The density and volume per atom shown for these 13 crystals of space group Pm-3m are calculated values, obtained with PBE in VASP. The mean atomic mass column is read off the formula, not computed in the runs.

| crystal | density (g/cm³) | volume per atom (Å³) | mean atomic mass (u) |
|---|---|---|---|
| V3AlN4 | 5.56 | 8.8 | 29 |
| AlB3P4 | 3.27 | 11.7 | 23 |
| B2P3 | 2.97 | 12.8 | 23 |
| GaOs4 | 16.04 | 17.2 | 166 |
| NaB3Te | 3.02 | 20.1 | 37 |
| Ta3AgSi3 | 8.52 | 20.5 | 105 |
| Hf3RuGe | 10.25 | 23.0 | 142 |
| TiPb3O | 9.65 | 23.6 | 137 |
| Ti3Sb4 | 6.16 | 24.3 | 90 |
| Hf3PtBi | 11.82 | 26.4 | 188 |
| Pb4TeSe3 | 7.86 | 31.5 | 149 |
| Sr4Ir | 4.18 | 43.1 | 109 |
| Cs4Zn | 2.11 | 94.0 | 119 |

Of all the crystals listed, GaOs4 has the highest density (16.04 g/cm³) and Cs4Zn the lowest density (2.11 g/cm³). Where the density is higher, the mean atomic mass is usually higher too. One pair that goes against it is V3AlN4 and Cs4Zn. Although V3AlN4 has the higher density, 5.56 g/cm³ compared with 2.11 g/cm³, its mean atomic mass of 29 u is lower than the 119 u of Cs4Zn. Each atom of Cs4Zn occupies 94.0 Å³, each atom of V3AlN4 only 8.8 Å³. Since density equals mean atomic mass divided by volume per atom, this difference in volume is enough to make Cs4Zn the less dense crystal despite its heavier atoms. A mean density of 3.09 g/cm³ for the 3 crystals that contain boron stands against 8.21 g/cm³ for all the others.